**The maximum atomic spin moment, band gap and mean nearest-neighbour distance of crystals that contain fluorine**

We computed the maximum atomic spin moment, band gap and mean nearest-neighbour distance of 7 crystals that contain fluorine at the PBE level in VASP 6.6.1, and the table gathers the values.

```
crystal    structure  max. spin moment of an atom (μB)  band gap (eV)  mean nearest-neighbour distance (Å)
K6CrRhF12       R-3m                              2.81            1.8                                2.254
NiF2        P4_2/mnm                              1.63            1.3                                2.021
Li3CuF6          R-3                              1.07            1.0                                1.933
Ni3O2F4       Pmn2_1                              1.19            0.0                                1.927
Na2PrTe2F       Cmmm                              2.01            0.0                                2.820
VF3             R-3c                              1.88            0.0                                1.947
Rb2CrHgF6      Fm-3m                              2.17            0.0                                2.259
```

Crystals with a larger maximum atomic spin moment mostly show a larger mean nearest-neighbour distance too, although not every pair need follow this. Compare K6CrRhF12 and Na2PrTe2F. K6CrRhF12 has the larger maximum atomic spin moment, 2.81 μB against 2.01 μB, yet the mean nearest-neighbour distance of K6CrRhF12, at 2.254 Å, is smaller than the 2.820 Å of Na2PrTe2F. Na2PrTe2F has the largest mean nearest-neighbour distance in the table, at 2.820 Å, and Ni3O2F4 has the smallest mean nearest-neighbour distance, at 1.927 Å. Compared with measurements, band gaps from PBE are usually on the small side. Not all of these crystals are necessarily accessible in practice, since calculations of this kind cannot show whether they can be made, and some exist only on paper.